Listed below are the volume per atom and density of 19 crystals of two elements. All values were obtained from calculations with PBEsol+D3(BJ) in the unnamed code.

```
crystal            volume per atom (Å³)  density (g/cm³)
MgS (zinc blende)                 21.91              2.1
AlN (wurtzite)                    10.28              3.3
AlN (rock salt)                    8.10              4.2
ZrSi2 (Cmcm)                      15.73              5.2
LaH3 (Fm-3m)                      10.06              5.9
TiNi (CsCl type)                  12.61              7.0
NaBi (P4/mmm)                     25.86              7.4
TlCl (CsCl type)                  25.47              7.8
GaSb3 (Fm-3m)                     23.05              7.8
PbF2 (fluorite)                   16.80              8.1
LaBi (rock salt)                  33.77              8.6
TiPd (CsCl type)                  14.79              8.7
FeNi (P4/mmm)                     10.47              9.1
ZnNi (CsCl type)                  10.88              9.5
HgTe (P3_221)                     27.89              9.8
LuH2 (fluorite)                    9.85              9.9
HfB2 (P6/mmm)                      9.52             11.6
HfPd (CsCl type)                  17.21             13.7
TaN (WC type)                     10.42             15.5
```

The values of the volume per atom and of the density show no evident relation to each other in this table. The relation used is: density = 1.6605 × mean atomic mass / volume per atom, where the mass is in u, the volume in Å³ and the density in g/cm³. Although the volume per atom of AlN (wurtzite) (10.28 Å³) is close to that of FeNi (10.47 Å³), their density differs clearly: 3.3 g/cm³ against 9.1 g/cm³.